The density and formation energy of 10 crystals that contain strontium are tabulated below. I obtained them from calculations with PBE, carried out in SIESTA 5.4.2.

```
crystal              density (g/cm³)  formation energy (eV/atom)
Sr2ScNbO6 (Amm2)                4.97                     -3.2709
SrCaTiNbO6 (Pmmm)               4.79                     -3.0866
Sr2CaTa3O9 (Cmmm)               7.53                     -2.9530
BaSrZrSnO6 (P4/mmm)             6.01                     -2.8677
SrLaSn2O6 (R32)                 6.23                     -2.2671
SrCdO2 (P4/mmm)                 6.16                     -1.9928
SrMgO4 (P2_1/c)                 3.88                     -1.8091
SrPdO2 (P4/mmm)                 6.39                     -1.6908
BaSrBi3Sb3 (P-4m2)              7.85                     -0.5067
Sr5Si3 (I4/mcm)                 3.35                     -0.5043
```

Of all entries, Sr5Si3 shows the highest formation energy (-0.5043 eV/atom), while Sr2ScNbO6 shows the lowest formation energy (-3.2709 eV/atom). Within this table, the formation energy does not follow the density in either direction.

As usual for PBE, the densities are probably slightly too low because the volumes are slightly too large.